For 12 crystals of space group P4mm that contain chlorine, the table reports density and mean nearest-neighbour distance as obtained from calculations with PET-OMat-S. These calculations were carried out in UPET 0.3.1. The mean atomic mass is included for reference. It is obtained from the formula rather than computed.

```
crystal,density (g/cm³),mean atomic mass (u),mean nearest-neighbour distance (Å)
Hf2Si2PCl,7.75,79.93,2.6410
Sr2H2BrCl,3.80,48.77,2.7146
Cs2Li2Br3Cl,3.43,69.36,2.7975
Cs2KLiCl4,2.58,56.71,2.8813
In2Ag2IBr2Cl,4.22,95.94,2.8964
RbNaICl,2.85,67.70,2.9900
Cs2Sn2Br3Cl3,3.64,84.93,3.0672
K2In2IBr2Cl,3.65,78.75,3.2666
InTlBrCl,5.70,108.64,3.2688
CsTlICl,4.28,124.91,3.2711
In2Tl2IBr2Cl,5.65,120.07,3.2718
CsRbICl,3.12,95.18,3.4483
```

- In most cases, a higher mean atomic mass goes with a larger mean nearest-neighbour distance.
- The trend does not hold for Hf2Si2PCl relative to Cs2KLiCl4. The mean atomic mass is higher for Hf2Si2PCl (79.93 u) than for Cs2KLiCl4 (56.71 u). The mean nearest-neighbour distance of Hf2Si2PCl (2.6410 Å) is nonetheless smaller than that of Cs2KLiCl4 (2.8813 Å).
- A further exception is In2Ag2IBr2Cl, which has a higher mean atomic mass than K2In2IBr2Cl (95.94 u against 78.75 u). Its mean nearest-neighbour distance, however, is smaller, at 2.8964 Å against 3.2666 Å.
- Of the crystals listed, CsRbICl has the largest mean nearest-neighbour distance, at 3.4483 Å. The smallest mean nearest-neighbour distance belongs to Hf2Si2PCl, at 2.6410 Å.